# Crystals of two elements: density of states near the Fermi level, mean nearest-neighbour distance, orbital moment of the most magnetic element and maximum atomic spin moment

Below are density of states near the Fermi level, mean nearest-neighbour distance, orbital moment of the most magnetic element and maximum atomic spin moment of 6 crystals of two elements. All values were calculated in VASP with PBEsol.

```
crystal             DOS within 0.2 eV of the Fermi level (states/eV per atom)  mean nearest-neighbour distance (Å)  orbital moment of the most magnetic element (μB)  max. spin moment of an atom (μB)
Ni2Pt (CdI2 type)                                                         1.6                                2.486                                              0.06                              0.71
CoNi2 (CdI2 type)                                                         1.2                                2.439                                              0.07                              1.67
Co5Cu3 (R-3m)                                                             1.1                                2.471                                              0.07                              1.59
Co3Pt2 (P-3m1)                                                            1.0                                2.494                                              0.09                              1.82
FeSn (P6/mmm)                                                             0.9                                2.621                                              0.06                              1.78
MnTe (zinc blende)                                                        0.6                                2.704                                              0.03                              4.26
```

Of all entries, MnTe has the largest maximum atomic spin moment and Ni2Pt the smallest maximum atomic spin moment, at 4.26 μB and 0.71 μB. Where the maximum atomic spin moment is larger, the density of states near the Fermi level is mostly lower. CoNi2 is an exception: its maximum atomic spin moment is larger than that of Co5Cu3 (1.67 μB against 1.59 μB), yet its density of states near the Fermi level is higher (1.2 states/eV per atom against 1.1 states/eV per atom).